Scope: 7 crystals of two elements. Quantities: Fermi velocities. Method: WC+SOC, run in Elk. Before these calculations, all structures had been relaxed with PBEsol. The mean atomic mass is given for reference. It comes from the formula, not from the calculations.

| crystal | mean Fermi velocity (×10⁵ m/s) | mean atomic mass (u) |
|---|---|---|
| LuAu (CsCl type) | 6.9 | 186 |
| NiCu (P4/mmm) | 2.5 | 61 |
| CdSe (rock salt) | 4.3 | 96 |
| AgPt3 (Cu3Au type) | 3.8 | 173 |
| MnTe (NiAs type) | 2.9 | 91 |
| RhTe (zinc blende) | 6.5 | 115 |
| RhTe (rock salt) | 7.0 | 115 |

The Fermi velocity ranges from 2.5 ×10⁵ m/s for NiCu to 7.0 ×10⁵ m/s for RhTe (rock salt). As a rule, the Fermi velocity is higher for the crystals whose mean atomic mass is higher. AgPt3 departs from the tendency relative to RhTe (zinc blende): a higher mean atomic mass (173 u against 115 u) with a lower Fermi velocity (3.8 ×10⁵ m/s against 6.5 ×10⁵ m/s).